Please find below the minimum direct gaps of 17 crystals that contain germanium, which I calculated with PBEsol in GPAW 26.7.0. All structures had first been relaxed with rev-vdW-DF2, and the calculations were made on those. The mean atomic mass is simply derived from the formula and is not a calculated result.

| crystal | structure | mean atomic mass (u) | minimum direct gap (eV) |
|---|---|---|---|
| Ge3SO6 | P2_1/m | 34.6 | 3.22 |
| Ge2NF | Aem2 | 44.6 | 0.66 |
| GeS | R3m | 52.3 | 0.44 |
| ScGe2SbS5 | P3m1 | 52.5 | 0.80 |
| GaGe2SbS5 | P3m1 | 55.2 | 0.50 |
| Ge4SeS3 | Pm | 58.2 | 1.08 |
| CdGeSn2O4 | Cm | 60.8 | 1.41 |
| GeSn3O4 | Cm | 61.6 | 1.61 |
| Ge2SeS | P2_1/m | 64.1 | 1.02 |
| GeSnSe2 | P2_1/m | 87.3 | 0.71 |
| Ge2SnTeSe2 | P3m1 | 91.6 | 0.36 |
| GeTe | rock salt | 100.1 | 0.33 |
| Ge2Sn2Te3Se | Pm | 105.6 | 0.39 |
| Ge2SbAsTe5 | P3m1 | 108.9 | 0.26 |
| Ge2Sb2Te5 | P-3m1 | 114.1 | 0.28 |
| GeBiSbTe4 | R3m | 130.5 | 0.33 |
| GeBi4Te7 | P-3m1 | 150.1 | 0.35 |

Crystals with a larger minimum direct gap tend, on the whole, to have a lower mean atomic mass. An exception can be seen in GeSn3O4, whose minimum direct gap (1.61 eV) is larger than that of Ge2NF (0.66 eV), while its mean atomic mass (61.6 u) is higher than that of Ge2NF (44.6 u).

Another exception is Ge2SeS, whose minimum direct gap of 1.02 eV is larger than that of GeS (0.44 eV), while its mean atomic mass (64.1 u) is nonetheless higher than the value for GeS (52.3 u). The largest minimum direct gap belongs to Ge3SO6 (3.22 eV), and the smallest minimum direct gap to Ge2SbAsTe5 (0.26 eV). The mean minimum direct gap is 2.08 eV for the 3 crystals that contain oxygen, against 0.54 eV for the rest.